**Computed effective electron mass and effective hole mass for crystals that contain cadmium**

This entry gives the calculated effective electron mass and effective hole mass for 8 crystals that contain cadmium, obtained with PBE in GPAW. The geometries rest on a prior relaxation with PBEsol, a different method from the one used for the values. Unlike the other columns, the mean atomic mass follows directly from the formula, not from the calculations.

```json
[
  {"crystal": "Mg2ZnCdO4", "structure": "Pm", "electron mass (mₑ)": 0.246, "hole mass (mₑ)": 0.86, "mean atomic mass (u)": 36.3},
  {"crystal": "MgCdGeSnO6", "structure": "R3", "electron mass (mₑ)": 0.234, "hole mass (mₑ)": 2.37, "mean atomic mass (u)": 42.4},
  {"crystal": "MgZnCd2O4", "structure": "P3m1", "electron mass (mₑ)": 0.120, "hole mass (mₑ)": 0.35, "mean atomic mass (u)": 47.3},
  {"crystal": "Cd2GeSnO6", "structure": "R3", "electron mass (mₑ)": 0.162, "hole mass (mₑ)": 2.02, "mean atomic mass (u)": 51.2},
  {"crystal": "CaCd2P2", "structure": "P-3m1", "electron mass (mₑ)": 0.119, "hole mass (mₑ)": 0.19, "mean atomic mass (u)": 65.4},
  {"crystal": "Cd3SeS2", "structure": "P31m", "electron mass (mₑ)": 0.107, "hole mass (mₑ)": 0.28, "mean atomic mass (u)": 80.1},
  {"crystal": "ZnCdSe2", "structure": "P3m1", "electron mass (mₑ)": 0.082, "hole mass (mₑ)": 0.23, "mean atomic mass (u)": 83.9},
  {"crystal": "CdHgS2", "structure": "Pmn2_1", "electron mass (mₑ)": 0.055, "hole mass (mₑ)": 0.15, "mean atomic mass (u)": 94.3}
]
```

In most pairs of crystals, the one with the higher mean atomic mass has the smaller effective electron mass. Cd2GeSnO6 runs against this trend. Its mean atomic mass is higher than that of MgZnCd2O4 (51.2 u against 47.3 u), yet its effective electron mass is larger (0.162 mₑ against 0.120 mₑ). The table places Mg2ZnCdO4 at the top in effective electron mass with 0.246 mₑ and CdHgS2 at the bottom with 0.055 mₑ.